### Niobium vacancies: outward shift of the neighbours and maximum shift of a host atom

The table below lists the outward shift of the neighbours and maximum shift of a host atom of 11 niobium vacancies, all of which I calculated with PET-MAD-S 1.6 in UPET.

| crystal | crystal structure | defect | mean outward shift of neighbours (Å) | max. shift of a host atom (Å) |
|---|---|---|---|---|
| NbZn3 | Cu3Au type | Nb vacancy, cell of 31 atoms | -0.1 | 0.07 |
| NbAlRu2 | Heusler | Nb vacancy, cell of 31 atoms | 0.0 | 0.08 |
| Ti2NbAlC2 | P3m1 | Nb vacancy (3-fold site), cell of 47 atoms | 0.0 | 0.08 |
| HfTaNb2C4 | P4mm | Nb vacancy (site 1 of 2), cell of 31 atoms | 0.0 | 0.09 |
| TaNbRu6 | P4/mmm | Nb vacancy, cell of 31 atoms | -0.1 | 0.10 |
| TaNbVC3 | P3m1 | Nb vacancy, cell of 23 atoms | 0.0 | 0.11 |
| TiNbCN | R3m | Nb vacancy, cell of 27 atoms | 0.0 | 0.11 |
| HfNb2CN2 | P-3m1 | Nb vacancy, cell of 23 atoms | 0.0 | 0.13 |
| ScNbC2 | R-3m | Nb vacancy, −0.5% biaxial strain in the (0001) plane, cell of 27 atoms | 0.1 | 0.15 |
| Ti3NbSi4 | Pmmm | Nb vacancy, cell of 31 atoms | -0.1 | 0.17 |
| Ti5Nb3Si8 | Cmmm | Nb vacancy (next to 2 Nb, 8 Si and 2 Ti), cell of 31 atoms | -0.1 | 0.39 |

I find no clear connection between outward shift of the neighbours and maximum shift of a host atom among these crystals. A mean maximum shift of a host atom of 0.19 Å for the 4 crystals that contain titanium stands against a mean of 0.10 Å for all others.